Below are calculated mean nearest-neighbour distance and surface energy for 7 films with (10-11) faces. The method throughout is MACE-MPA-0, and the code is MACE.

<table>
<tr><th>crystal</th><th>crystal structure</th><th>film</th><th>mean nearest-neighbour distance (Å)</th><th>surface energy (J/m²)</th></tr>
<tr><td>Rb2CO3(10-11)</td><td>P6_3/mcm</td><td>4.1 Å</td><td>1.81</td><td>0.14</td></tr>
<tr><td>AlGaO3(10-11)</td><td>R-3</td><td>8.1 Å</td><td>1.82</td><td>1.58</td></tr>
<tr><td>Mo2N(10-11)</td><td>R-3m</td><td>4.9 Å</td><td>2.05</td><td>1.62</td></tr>
<tr><td>ZrO(10-11)</td><td>P-62m</td><td>5.2 Å</td><td>2.12</td><td>0.99</td></tr>
<tr><td>NiPd(10-11)</td><td>R-3m</td><td>7.0 Å</td><td>2.49</td><td>1.61</td></tr>
<tr><td>AlAg4(10-11)</td><td>R-3m</td><td>10.0 Å</td><td>2.78</td><td>0.80</td></tr>
<tr><td>In2Ag(10-11)</td><td>P-3m1</td><td>13.4 Å</td><td>2.87</td><td>0.47</td></tr>
</table>

No crystal in the table has a mean nearest-neighbour distance above that of In2Ag(10-11) (2.87 Å) or below that of Rb2CO3(10-11) (1.81 Å). In this table, the surface energy and the mean nearest-neighbour distance show no clear relation to each other. Although AlGaO3(10-11) and NiPd(10-11) are close in surface energy (1.58 J/m² and 1.61 J/m²), they are well apart in mean nearest-neighbour distance (1.82 Å and 2.49 Å).